The table below lists the mean nearest-neighbour distance and elastic constant C13 of 11 crystals of space group P3m1 that contain tellurium, as they were calculated with MACE-MPA-0 in MACE 0.3.16.

```
crystal    mean nearest-neighbour distance (Å)  C13 (GPa)
Mg4TeSeS2                                 2.54         32
MgZn2Te3                                  2.72         26
Cd3TeSeS                                  2.67         26
Zn3TeSeS                                  2.46         30
Mg6TeSe4S                                 2.59         32
Hg3Te2Se                                  2.80         23
Cu4Te2SeS                                 2.39         46
Zn5HgTe6                                  2.70         25
Hg3TeSeS                                  2.70         25
ZnCdHgTe3                                 2.78         22
Cd2TeSe                                   2.75         23
```

The highest elastic constant C13 in the table was that of Cu4Te2SeS, 46 GPa, and the lowest was that of ZnCdHgTe3, 22 GPa. As a tendency, the elastic constant C13 decreased across the table as the mean nearest-neighbour distance increased. This did not hold for MgZn2Te3 and Zn5HgTe6. The mean nearest-neighbour distance of MgZn2Te3 was larger (2.72 Å against 2.70 Å), while its elastic constant C13 was higher (26 GPa against 25 GPa).